Quantum ESPRESSO calculations at the PBE level provide the maximum shift of a host atom and density of states near the Fermi level listed here for 19 nitrogen interstitials.

| crystal | crystal structure | defect | max. shift of a host atom (Å) | DOS within 0.4 eV of the Fermi level (states/eV per atom) |
|---|---|---|---|---|
| NbN | WC type | N interstitial, cell of 37 atoms | 0.628 | 0.16 |
| HfN | rock salt | N interstitial, cell of 33 atoms | 0.331 | 0.29 |
| NbSi2 | P6_222 | N interstitial, cell of 28 atoms | 0.330 | 0.30 |
| ZrN | I4/mmm | N interstitial, −0.75% biaxial strain in the (001) plane, cell of 33 atoms | 0.313 | 0.32 |
| TaW2N3 | P-6m2 | N interstitial, cell of 25 atoms | 0.339 | 0.38 |
| In2Ag | I4/mcm | N interstitial, cell of 25 atoms | 0.300 | 0.40 |
| SrPd2 | cubic Laves | N interstitial, cell of 25 atoms | 0.314 | 0.45 |
| TiAl4Cu | I-4m2 | N interstitial, cell of 25 atoms | 0.254 | 0.46 |
| HfTiN | Cmmm | N interstitial, cell of 25 atoms | 0.120 | 0.46 |
| PtTe | R-3m | N interstitial, cell of 29 atoms | 0.233 | 0.47 |
| CuPt | R-3m | N interstitial, cell of 33 atoms | 0.138 | 0.52 |
| Ni3N | P6_322 | N interstitial, cell of 25 atoms | 0.268 | 0.62 |
| Rh3W | P6_3/mmc | N interstitial, +1% biaxial strain in the (0001) plane, cell of 25 atoms | 0.133 | 0.76 |
| Ti2AlCu | Pmmm | N interstitial, cell of 33 atoms | 0.102 | 0.91 |
| TiAl | WC type | N interstitial, cell of 37 atoms | 0.070 | 0.99 |
| Ru | fcc | N interstitial, cell of 28 atoms | 0.103 | 1.02 |
| Fe3Pd | Cu3Au type | N interstitial, cell of 33 atoms | 0.086 | 1.03 |
| Nb | bcc | N interstitial, cell of 33 atoms | 0.393 | 1.18 |
| Ni | fcc | N interstitial, cell of 28 atoms | 0.074 | 1.50 |

Density of states near the Fermi level and maximum shift of a host atom tend to move in opposite directions here: a larger maximum shift of a host atom mostly comes with a lower density of states near the Fermi level. The N interstitial in Nb and the N interstitial in HfTiN go against this tendency. The maximum shift of a host atom of the N interstitial in Nb is larger (0.393 Å against 0.120 Å), but its density of states near the Fermi level is higher (1.18 states/eV per atom against 0.46 states/eV per atom). With 1.50 states/eV per atom, the N interstitial in Ni has the highest density of states near the Fermi level listed, while the N interstitial in NbN has the lowest at 0.16 states/eV per atom.